**Work function and density of states near the Fermi level in films with (110) faces, calculated values**

Calculated data: work function and density of states near the Fermi level of 14 films with (110) faces. Method: PBEsol. Program: SIESTA 5.4.2. The calculations use structures relaxed beforehand with r2SCAN.

```
crystal        crystal structure    film  work function (eV)  DOS within 0.2 eV of the Fermi level (states/eV per atom)
Nb8Sn(110)                I4/mmm  13.9 Å               4.121                                                       1.22
YAg(110)               CsCl type  15.2 Å               2.850                                                       0.81
Pd8Mo(110)                I4/mmm  17.4 Å               4.854                                                       0.92
Ti2N(110)                 rutile   3.5 Å               3.154                                                       0.84
Zr4AgAu(110)              P4/mmm   9.2 Å               3.192                                                       1.38
Ta8Au(110)                I4/mmm   6.8 Å               4.339                                                       1.21
Cr2In(110)                I4/mmm   4.3 Å               4.612                                                       0.96
PdPt(110)                 P4/mmm  17.5 Å               5.433                                                       1.87
LaPt2Si2(110)             P4/nmm   6.4 Å               3.749                                                       0.66
CuPt2W(110)               P4/mmm   7.8 Å               4.919                                                       0.68
Ru2Mo(110)                  C2/m   7.8 Å               3.892                                                       1.02
Ta5CoMo4(110)             P4/mmm   6.8 Å               4.483                                                       1.06
SrSi2(110)              I4_1/amd  14.0 Å               3.036                                                       0.34
Al4Ni5Cu(110)             P4/mmm   6.1 Å               4.711                                                       0.60
```

For density of states near the Fermi level, the top value is 1.87 states/eV per atom, for PdPt(110). The bottom value is 0.34 states/eV per atom, for SrSi2(110). Work function says little about density of states near the Fermi level in this set. No clear pattern shows.